We calculated the maximum atomic spin moment and formation energy of 8 crystals of space group P-3m1 with PBEsol, using VASP, and collected the results in this table. Unlike the other columns, the mean atomic mass is simply worked out from each formula.

\begin{tabular}{lrrr}
\hline
crystal & max. spin moment of an atom (μB) & formation energy (eV/atom) & mean atomic mass (u) \\
\hline
KEuAg2As2 & 6.39 & -0.563 & 92.8 \\
Dy2CF2 & 4.78 & -2.366 & 75.0 \\
Mn2NiO3 & 4.11 & -0.999 & 36.1 \\
YMn2Sb2 & 3.44 & -0.243 & 88.5 \\
ScMn2Sb2 & 3.38 & -0.142 & 79.7 \\
CrFeSb2 & 2.62 & 0.049 & 87.8 \\
Mn2CoNiSi2 & 2.40 & -0.492 & 47.3 \\
Co2Ir & 1.65 & 0.092 & 103.4 \\
\hline
\end{tabular}

In most cases, the crystals with a higher formation energy show a smaller maximum atomic spin moment. ScMn2Sb2 and Mn2CoNiSi2 go against the trend. With -0.142 eV/atom against -0.492 eV/atom, ScMn2Sb2 has the higher formation energy, yet its maximum atomic spin moment of 3.38 μB is larger than the 2.40 μB of Mn2CoNiSi2.